Calculations with PBE in CP2K 2026.2 gave the minimum optical phonon frequency, volume per atom, Fermi velocity and maximum zone-centre phonon frequency without LO shift of 8 crystals that contain molybdenum, which are listed in the table.

```
crystal     structure  min. optical phonon at Γ (cm⁻¹)  volume per atom (Å³)  mean Fermi velocity (×10⁵ m/s)  max. phonon at Γ, no LO shift (cm⁻¹)
MoN          wurtzite                             94.5                11.979                           3.324                                   707
Co2RuMo        P4/mmm                            138.8                12.486                           3.181                                   224
AlNi2Mo       Heusler                            139.5                12.904                           3.101                                   296
W2Mo        CdI2 type                            158.0                15.942                           7.863                                   226
WMo2            P-3m1                            172.8                15.976                           7.581                                   235
MoSiGe           I4mm                            185.2                14.593                           4.236                                   345
PtMoSi   half-Heusler                            212.8                17.335                           2.355                                   251
TiMo2          I4/mmm                            215.0                15.931                           4.793                                   257
```

Across the table, the minimum optical phonon frequency ranged from 94.5 cm⁻¹ for MoN to 215.0 cm⁻¹ for TiMo2. Crystals with a higher minimum optical phonon frequency mostly had a larger volume per atom as well. An exception appeared between MoSiGe and W2Mo. The minimum optical phonon frequency was 185.2 cm⁻¹ for MoSiGe and 158.0 cm⁻¹ for W2Mo, but the volume per atom was 14.593 Å³ and 15.942 Å³, so the volume per atom of MoSiGe was smaller.